### Computed work function, surface energy, mean nearest-neighbour distance and density of states near the Fermi level of films that contain vanadium

The table holds calculated work function, surface energy, mean nearest-neighbour distance and density of states near the Fermi level. It covers 12 films that contain vanadium. The method is r2SCAN, and the program is the unnamed code.

```
crystal,crystal structure,film,work function (eV),surface energy (J/m²),mean nearest-neighbour distance (Å),DOS within 0.2 eV of the Fermi level (states/eV per atom)
VW3(010),Cmmm,6.7 Å,5.0,3.522,2.6506,0.932
VCoSi(010),Pnma,8.8 Å,4.8,3.237,2.2772,1.066
V8Au(110),I4/mmm,12.5 Å,4.7,3.225,2.5436,1.252
TiVSi4(010),Amm2,6.9 Å,4.6,1.887,2.4373,0.449
TiVGe4(110),F222,4.2 Å,4.5,1.000,2.5659,0.424
HfVSi4(010),Amm2,8.9 Å,4.5,1.754,2.4720,0.455
V4Pd5(001),I4/mmm,3.7 Å,4.4,1.944,2.4416,1.108
VMo4Si2Ge(101),I4/mcm,6.5 Å,4.3,2.239,2.5265,0.704
VGe2(11-20),P6_222,6.3 Å,4.2,1.349,2.5229,0.570
TiVC2(110),P4/mmm,12.6 Å,4.1,1.422,2.0616,0.362
V8Pt(101),I4/mmm,8.6 Å,3.8,2.856,2.4559,1.088
TiV2C2(11-20),R-3m,7.3 Å,3.6,3.454,1.9649,0.586
```

Where the density of states near the Fermi level is higher, the surface energy is usually higher too. Compare V4Pd5(001) with TiV2C2(11-20). The density of states near the Fermi level of V4Pd5(001), 1.108 states/eV per atom, is higher than the 0.586 states/eV per atom of TiV2C2(11-20). The surface energy of V4Pd5(001), 1.944 J/m², is lower than the 3.454 J/m² of TiV2C2(11-20). This goes against the tendency. For the 4 crystals that contain titanium, the density of states near the Fermi level averages 0.455 states/eV per atom. For all others it averages 0.897 states/eV per atom. The density of states near the Fermi level ranges from 0.362 states/eV per atom for TiVC2(110) to 1.252 states/eV per atom for V8Au(110).